**Substitution energy, distance to the site's neighbours and change in volume per atom for a set of point defects in crystals that contain gallium**

The table below gives the substitution energy, distance to the site's neighbours and change in volume per atom of 9 point defects in crystals that contain gallium, calculated with PBE in Quantum ESPRESSO 7.5.

\begin{tabular}{lrrrrr}
\hline
crystal & crystal structure & defect & substitution energy (eV) & mean distance to neighbours (Å) & change in volume (\%) \\
\hline
AlGaIn2O6 & R3 & Si-doped, cell of 40 atoms & 2.05 & 1.86 & -0.5 \\
BaGa2H2 & P-3m1 & C-doped, cell of 30 atoms & 4.44 & 1.90 & 4.3 \\
GaInN2 & R3m & C-doped, cell of 28 atoms & 3.13 & 2.10 & 0.6 \\
GaAl3N4 & Pmc2\_1 & In-doped, cell of 32 atoms & 3.60 & 2.11 & 2.8 \\
GaInO3 & P6\_3/mmc & Cd-doped, cell of 30 atoms & 3.67 & 2.17 & 3.3 \\
GaIn3N4 & P-43m & Cd-doped, cell of 32 atoms & 2.86 & 2.27 & 2.2 \\
GaP & zinc blende & S-doped, cell of 32 atoms & 0.70 & 2.48 & 1.1 \\
GaIn2P3 & P3m1 & Pb-doped, cell of 24 atoms & 1.44 & 2.69 & 2.3 \\
GaIn3Br3 & Pm-3m & Sn-doped, cell of 28 atoms & -0.51 & 3.09 & 0.4 \\
\hline
\end{tabular}

The largest distance to the site's neighbours belongs to Sn-doped GaIn3Br3 (3.09 Å), and the smallest distance to the site's neighbours to Si-doped AlGaIn2O6 (1.86 Å). Crystals with a larger distance to the site's neighbours tend, on the whole, to have a lower substitution energy. An exception can be seen in Cd-doped GaInO3, whose distance to the site's neighbours (2.17 Å) is larger than that of Si-doped AlGaIn2O6 (1.86 Å), while its substitution energy (3.67 eV) is higher than that of Si-doped AlGaIn2O6 (2.05 eV).

The defects are neutral, and their energies refer to atoms exchanged with the pure elements.